Crystals that contain tellurium, calculated density, formation energy and mean nearest-neighbour distance

Logged here are 16 crystals that contain tellurium with their density, formation energy and mean nearest-neighbour distance, computed at the PET-OMat-S level using UPET. The column of mean atomic mass comes from the chemical formula, not from the calculations.

```
crystal	structure	density (g/cm³)	mean atomic mass (u)	formation energy (eV/atom)	mean nearest-neighbour distance (Å)
Ca3Te2Se	P-6m2	4.1	75.73	-1.692	3.12
Mg8Te2Se3S3	P3m1	3.0	48.92	-1.189	2.55
Cu2Te	antifluorite	7.3	84.90	0.100	2.66
CdHg4Te5	I-4m2	7.0	155.28	-0.219	2.88
Be3Cd3TeS5	P3m1	4.2	54.35	-0.603	2.29
Cd4Te3Se	Cm	5.5	113.93	-0.494	2.78
Pb4TeSe2S	I4/mmm	7.7	143.30	-0.499	3.05
Sc2GeTe4	Cccm	5.4	96.13	-0.807	2.92
Al4Te	P4_2/nmc	3.7	47.11	0.219	2.67
Zn2TeSe	P-6m2	6.4	84.33	-0.250	2.76
MnCdTeSe	R3m	5.1	93.48	-0.381	2.67
BaCoSnTe4	I-4	5.4	117.91	-0.431	2.79
CuSnTeSe	R3m	6.9	97.21	-0.164	2.78
InAuTe2	R3m	6.7	141.75	-0.230	2.79
MgCdTeSe	I2_12_12_1	4.5	85.82	-0.791	2.69
Mg5HgTeSe5	P3m1	4.1	70.38	-1.001	2.63
```

Mean nearest-neighbour distance runs from 2.29 Å for Be3Cd3TeS5 up to 3.12 Å for Ca3Te2Se. Where the mean atomic mass is higher, the mean nearest-neighbour distance is mostly larger as well, though not in every case. It does not hold for Cd4Te3Se against Ca3Te2Se: mean atomic mass 113.93 u against 75.73 u, but mean nearest-neighbour distance 2.78 Å against 3.12 Å, so the mean nearest-neighbour distance of Cd4Te3Se is smaller.